Computed mean nearest-neighbour distance, work function and surface energy for films that contain aluminium

This entry collects 10 films that contain aluminium. For each one I list the mean nearest-neighbour distance, work function and surface energy, calculated in SIESTA 5.4.2 at the PBEsol level.

| crystal | crystal structure | film | mean nearest-neighbour distance (Å) | work function (eV) | surface energy (J/m²) |
|---|---|---|---|---|---|
| AlRu(110) | CsCl type | 16.8 Å | 2.5773 | 4.668 | 2.691 |
| Al2NiRh(110) | P4/mmm | 4.2 Å | 2.4873 | 4.705 | 2.136 |
| Al5CoNi4(110) | P4/mmm | 6.0 Å | 2.4324 | 4.685 | 2.077 |
| AlCoCu(110) | half-Heusler | 9.7 Å | 2.3416 | 4.059 | 1.643 |
| Al2RuN3(010) | Pmmn | 6.2 Å | 2.0224 | 4.015 | 1.628 |
| Al2CuAg2(010) | Immm | 5.9 Å | 2.6411 | 4.170 | 1.462 |
| Al5Co(001) | P2/m | 19.4 Å | 2.5882 | 3.948 | 1.198 |
| Li9Al4(001) | C2/m | 5.2 Å | 2.6949 | 2.255 | 0.741 |
| Al2BiAs(11-20) | R3m | 6.4 Å | 2.5480 | 4.619 | 0.593 |
| Al2In(10-10) | CdI2 type | 15.9 Å | 2.8429 | 3.766 | 0.438 |

Of all rows, Al2NiRh(110) shows the largest work function, at 4.705 eV. The smallest work function belongs to Li9Al4(001), at 2.255 eV. I see a tendency for the surface energy to be higher where the work function is larger. One exception is Al2BiAs(11-20): its work function is larger than that of Al2RuN3(010) (4.619 eV against 4.015 eV), yet its surface energy is lower (0.593 J/m² against 1.628 J/m²). AlRu(110) and Al2BiAs(11-20) have nearly the same work function (4.668 eV and 4.619 eV), but clearly different surface energies (2.691 J/m² and 0.593 J/m²).